Crystals of space group P6/mmm that contain hydrogen: calculated volume per atom and density

For this exercise we took 7 crystals of space group P6/mmm that contain hydrogen and calculated their volume per atom and density with PBE, using VASP 6.6.1. The results are in the table. The mean atomic mass in the table was not a result of the calculations. It followed directly from the chemical formula.

```
crystal  mean atomic mass (u)  volume per atom (Å³)  density (g/cm³)
TmOsH                   120.1                 16.36             12.2
GaH3                     18.2                 11.52              2.6
AlH3                      7.5                 10.71              1.2
Hf3H8                    49.4                  9.94              8.3
InH3                     29.5                  9.61              5.1
TiH4                     10.4                  6.59              2.6
TaH5                     31.0                  5.08             10.1
```

The density and the mean atomic mass tended to move together. Crystals whose density was higher mostly had a mean atomic mass that was higher. The trend breaks for TaH5 and Hf3H8. Although the density of TaH5 is higher (10.1 g/cm³, compared with 8.3 g/cm³ for Hf3H8), the mean atomic mass of TaH5 is lower (31.0 u, compared with 49.4 u). Although the atoms of Hf3H8 were heavier, it was the less dense of the two. The reason was that they took up more room: 9.94 Å³ per atom against 5.08 Å³ for TaH5. Density is the mean atomic mass divided by the volume per atom, so the larger volume more than made up for the extra mass. Of all the crystals, TmOsH had the highest density (12.2 g/cm³), while AlH3 had the lowest (1.2 g/cm³).